### Crystals of three elements: volume per atom, formation energy and density

Using CP2K with PBE+D3(BJ), we computed the volume per atom, formation energy and density of 10 crystals of three elements. The table summarizes the results.

| crystal | structure | volume per atom (Å³) | formation energy (eV/atom) | density (g/cm³) |
|---|---|---|---|---|
| BiSb3Te6 | C2/m | 32.411 | −0.17 | 6.9 |
| InAlSb2 | I-42d | 32.038 | −0.08 | 5.0 |
| InSbSe3 | C2/m | 25.769 | −0.38 | 6.1 |
| Ga2InAs3 | I-4m2 | 24.940 | −0.25 | 5.3 |
| CdZnS2 | P3m1 | 22.404 | −0.78 | 4.5 |
| Zn2SeS | P-4m2 | 21.158 | −0.75 | 4.7 |
| Al5AsP4 | Imm2 | 20.762 | −0.59 | 2.7 |
| Ge2SeS3 | P3m1 | 20.060 | −0.29 | 4.4 |
| Ag2ClF | P4/mmm | 18.090 | −0.68 | 6.2 |
| AlPO4 | P3_221 | 12.586 | −2.59 | 2.7 |

Of all entries, InAlSb2 has the highest formation energy, at −0.08 eV/atom, and AlPO4 the lowest, at −2.59 eV/atom. On the whole, entries whose formation energy is higher also show a larger volume per atom. Ge2SeS3 runs against this trend: its formation energy is higher than that of CdZnS2 (−0.29 eV/atom against −0.78 eV/atom), yet its volume per atom, at 20.060 Å³, is smaller than the 22.404 Å³ of CdZnS2. For the 3 crystals that contain antimony, the mean formation energy is −0.21 eV/atom, compared with −0.85 eV/atom for all other entries.